UPET calculations with PET-MAD-S 1.6 supplied the formation energy and mean nearest-neighbour distance of the 11 crystals that contain titanium tabulated below. Only the formula is needed for the mean atomic mass, which is therefore not a result of the calculations.

```
crystal            formation energy (eV/atom)  mean nearest-neighbour distance (Å)  mean atomic mass (u)
HfTi (Cm)                              0.0465                                 2.98                 113.2
TiMo (Cmme)                           −0.0390                                 2.70                  71.9
TiZn2AuPd4 (R-3m)                     −0.5004                                 2.61                 100.2
ZrTi2MoSi4 (Pmmm)                     −0.3764                                 2.58                  49.4
ZrTi2VSi4 (Pmm2)                      −0.4605                                 2.56                  43.8
HfTiSi4 (P2_1/m)                      −0.5365                                 2.52                  56.4
TiCu4GeSe3S3 (Cm)                     −0.5889                                 2.29                  59.0
Hf2TiTaN2 (Amm2)                      −1.3117                                 2.13                 102.3
Ti4C3 (Cmmm)                          −0.9815                                 2.12                  32.5
Ti4C3 (R-3m)                          −0.6817                                 2.07                  32.5
TiH (P4_2/mmc)                        −0.4049                                 1.86                  24.4
```

The formation energy and the mean nearest-neighbour distance mostly rise together in this table. Compared with TiCu4GeSe3S3, TiH has a higher formation energy, −0.4049 eV/atom against −0.5889 eV/atom. Even so, its mean nearest-neighbour distance of 1.86 Å is smaller than that of TiCu4GeSe3S3, 2.29 Å. Of the crystals listed, HfTi has the highest formation energy, 0.0465 eV/atom, and Hf2TiTaN2 the lowest, −1.3117 eV/atom.